Computed maximum zone-centre phonon frequency without LO shift and elastic constant C33 across crystals that contain phosphorus

Table of maximum zone-centre phonon frequency without LO shift and elastic constant C33, calculated with r2SCAN in VASP 6.6.1, covering 15 crystals that contain phosphorus.

| crystal | structure | max. phonon at Γ, no LO shift (cm⁻¹) | C33 (GPa) |
|---|---|---|---|
| CsMg4As2P | P4/mmm | 325.93 | 46 |
| CaCd2P2 | P-3m1 | 256.51 | 98 |
| Ga4SbAs2P | P-42m | 329.07 | 112 |
| AlIn2AsP2 | P3m1 | 382.27 | 141 |
| Ga3SbAsP | P3m1 | 355.38 | 143 |
| Al4SbAs2P | P3m1 | 437.35 | 156 |
| Al2GaSbP2 | P3m1 | 444.01 | 160 |
| Al3As2P | P3m1 | 435.20 | 163 |
| Ga2PN | P-4m2 | 505.35 | 165 |
| Al3AsP2 | P3m1 | 443.82 | 172 |
| InBSbP | R3m | 680.95 | 189 |
| Ga3P2N | P3m1 | 588.20 | 233 |
| GaB2PN2 | I-4m2 | 943.12 | 431 |
| MoP | WC type | 408.53 | 515 |
| GaB2PN2 | P3m1 | 988.97 | 547 |

There is a general tendency here for a higher maximum zone-centre phonon frequency without LO shift to go with a higher elastic constant C33. The trend fails for Ga2PN and MoP. Although the maximum zone-centre phonon frequency without LO shift of Ga2PN is higher (505.35 cm⁻¹, against 408.53 cm⁻¹), its elastic constant C33 is lower, at 165 GPa against 515 GPa. Of all entries, GaB2PN2 (P3m1) shows the highest elastic constant C33 (547 GPa) and CsMg4As2P the lowest (46 GPa). Taking only the 3 crystals that contain boron gives a mean elastic constant C33 of 389 GPa. All other entries give 175 GPa.